# Elastic constant C13, band gap and mean nearest-neighbour distance of crystals that contain tin

The values in this table were calculated, not taken from elsewhere: elastic constant C13, band gap and mean nearest-neighbour distance for 13 crystals that contain tin, from PBE+D3(BJ) runs in VASP 6.6.1.

```
crystal	C13 (GPa)	band gap (eV)	mean nearest-neighbour distance (Å)
CuSnO2 (I4mm)	55.9	0.0	2.0576
PtSn2S6 (P-3m1)	19.9	0.6	2.5167
Pt2SnS6 (P-31m)	18.3	0.9	2.4146
HfSnTe4 (P-3m1)	16.7	0.0	2.9125
SnSe2 (P6_3mc)	16.5	0.2	2.7320
TiSnSeS3 (P3m1)	13.9	0.0	2.5167
MgSn2PbO4 (I4mm)	12.6	1.7	2.0972
TiSnS4 (P3m1)	11.7	0.4	2.4966
HfSnSe4 (P-3m1)	11.2	0.3	2.6953
HfSnS4 (P-3m1)	10.2	0.9	2.5575
SnPb3I8 (P-3m1)	9.1	2.0	3.2121
Sn2I3Br (P3m1)	8.9	1.7	3.1260
Sn3PbI8 (P-3m1)	8.8	1.8	3.1928
```

The lowest elastic constant C13 belonged to Sn3PbI8 (8.8 GPa) and the highest elastic constant C13 to CuSnO2 (55.9 GPa). The band gap and the elastic constant C13 tended to move in opposite directions: where the band gap was larger, the elastic constant C13 was mostly lower. PtSn2S6 and TiSnSeS3 did not fit this. The band gap of PtSn2S6 was larger (0.6 eV against 0.0 eV), but its elastic constant C13 was higher, 19.9 GPa against 13.9 GPa. Down one group, the elastic constant C13 increased at each step, as the series HfSnS4 10.2 GPa, HfSnSe4 11.2 GPa, HfSnTe4 16.7 GPa showed.